The table lists elastic constant C44, maximum zone-centre phonon frequency without LO shift, elastic constant C13 and Young's modulus for 16 crystals that contain bromine, calculated at the PET-OMAD-S level with UPET.

| crystal | structure | C44 (GPa) | max. phonon at Γ, no LO shift (cm⁻¹) | C13 (GPa) | Young's modulus (GPa) |
|---|---|---|---|---|---|
| Sr2H2BrCl | P4mm | 25.0 | 944.65 | 28.4 | 53.2 |
| SrLi4Se2Br2 | P4/mmm | 3.8 | 458.86 | 17.1 | 22.3 |
| SrBrF | P4/nmm | 26.3 | 281.60 | 33.3 | 57.8 |
| Mg2GePBr3 | P4/mmm | 21.1 | 235.49 | 21.3 | 72.1 |
| Ca2AsBr | R-3m | 17.4 | 231.22 | 16.9 | 49.7 |
| Na4TlBrCl4 | R-3m | 16.8 | 226.05 | 16.9 | 32.1 |
| Ca5Br8Cl2 | P4/n | 14.1 | 224.07 | 18.4 | 41.3 |
| Cs2InAuBr6 | P4/mmm | 8.9 | 195.61 | 17.7 | 32.9 |
| K5Br2Cl3 | R-3m | 12.7 | 183.89 | 13.9 | 22.8 |
| CuBr | wurtzite | 8.1 | 180.89 | 42.9 | 27.7 |
| Cs2GeI5Br | I4mm | 6.4 | 179.60 | 8.6 | 11.6 |
| KSn2AsBr2 | P-6m2 | 16.1 | 163.10 | 25.4 | 28.7 |
| KInBr2 | P-3m1 | 10.7 | 128.29 | 14.7 | 15.3 |
| Cs5Br4Cl | I4/m | 3.1 | 100.01 | 4.6 | 14.8 |
| Tl3I2Br | P4/mmm | 7.1 | 92.84 | 14.3 | 23.4 |
| Tl2IBr | P4/mmm | 2.1 | 64.66 | 5.5 | 17.4 |

Where the Young's modulus is higher, the elastic constant C13 is usually higher too. The trend does not hold for Ca2AsBr and CuBr: with a higher Young's modulus (49.7 GPa against 27.7 GPa), Ca2AsBr has a lower elastic constant C13 (16.9 GPa against 42.9 GPa). Crystals that contain iodine (3 in total) average 9.5 GPa in elastic constant C13, the others 20.9 GPa.